Calculated values of density and lattice parameter a are reported here for 7 crystals with the zinc-blende structure that contain germanium. They were obtained with CP2K at the rev-vdW-DF2 level. Unlike the other columns, the mean atomic mass is obtained from the formula alone and not from the calculations.

| crystal | density (g/cm³) | a (Å) | mean atomic mass (u) |
|---|---|---|---|
| SiGe | 3.801 | 5.604 | 50.36 |
| TiGe | 4.016 | 5.841 | 60.25 |
| NbGe | 5.450 | 5.865 | 82.77 |
| GeSn | 5.238 | 6.237 | 95.67 |
| HfGe | 7.398 | 6.086 | 125.56 |
| TaGe | 8.444 | 5.843 | 126.79 |
| GePb | 6.861 | 6.471 | 139.91 |

There is a broad tendency for the density to increase with the mean atomic mass: entries with a higher mean atomic mass mostly show a higher density. The trend does not hold for GeSn and NbGe. The mean atomic mass is higher for GeSn (95.67 u) than for NbGe (82.77 u), but the density of GeSn, 5.238 g/cm³, is lower than the 5.450 g/cm³ of NbGe. The volume per atom is 30.33 Å³ for GeSn and 25.22 Å³ for NbGe. This difference outweighs the heavier atoms of GeSn, which is why GeSn is the less dense crystal, density being the ratio of mean atomic mass to volume per atom. The values of density span the interval between 3.801 g/cm³, for SiGe, and 8.444 g/cm³, for TaGe.